# Computed formation energy, shear modulus and volume per atom for crystals that contain nickel

Using MACE, the formation energy, shear modulus and volume per atom were calculated at the MACE-MPA-0 level for 8 crystals that contain nickel, and the values are summarised in the following table.

| crystal | formation energy (eV/atom) | shear modulus (GPa) | volume per atom (Å³) |
|---|---|---|---|
| NiPb3P4 (I-42m) | 0.115 | 5.74 | 26.09 |
| FeCo2Ni (P3m1) | 0.029 | 66.67 | 11.27 |
| Fe2Ni9Pd (Cmmm) | -0.041 | 90.38 | 11.50 |
| CoNi2B3 (C2/m) | -0.282 | 111.88 | 7.90 |
| Ni3RuSiGe (Pmn2_1) | -0.380 | 56.84 | 12.03 |
| AlNi2As (Pmn2_1) | -0.396 | 46.50 | 13.53 |
| Ni2PdSi3 (P4mm) | -0.428 | 55.23 | 12.42 |
| Al2NiCu (Heusler) | -0.430 | 51.07 | 12.45 |

The volume per atom broadly decreases as the shear modulus increases across the table. Fe2Ni9Pd and FeCo2Ni depart from this pattern: with 90.38 GPa against 66.67 GPa, Fe2Ni9Pd has the higher shear modulus, yet its volume per atom of 11.50 Å³ is larger than the 11.27 Å³ found for FeCo2Ni. Values of the shear modulus range from 5.74 GPa for NiPb3P4 to 111.88 GPa for CoNi2B3.